Young's modulus, Poisson's ratio and elastic constant C13 for a set of crystals of space group P-3m1

The table lists Young's modulus, Poisson's ratio and elastic constant C13 for 8 crystals of space group P-3m1. All values were calculated with MACE-MPA-0 in MACE.

| crystal | Young's modulus (GPa) | Poisson's ratio | C13 (GPa) |
|---|---|---|---|
| Ti5NbN6 | 388.71 | 0.248 | 178.77 |
| Ta2NbC3 | 516.23 | 0.266 | 253.55 |
| YAl2InO6 | 215.84 | 0.294 | 137.47 |
| TiNbN2 | 410.74 | 0.294 | 207.29 |
| TiTaN2 | 382.06 | 0.299 | 186.33 |
| TiMo3N4 | 470.74 | 0.301 | 249.33 |
| ScIn3O6 | 134.51 | 0.347 | 92.50 |
| TiSiO4 | 75.32 | 0.386 | 86.22 |

The elastic constant C13 and the Young's modulus tend to rise together. The tendency does not hold for TiTaN2 and Ti5NbN6. TiTaN2 has a higher elastic constant C13 (186.33 GPa vs. 178.77 GPa). Its Young's modulus is nonetheless lower (382.06 GPa vs. 388.71 GPa).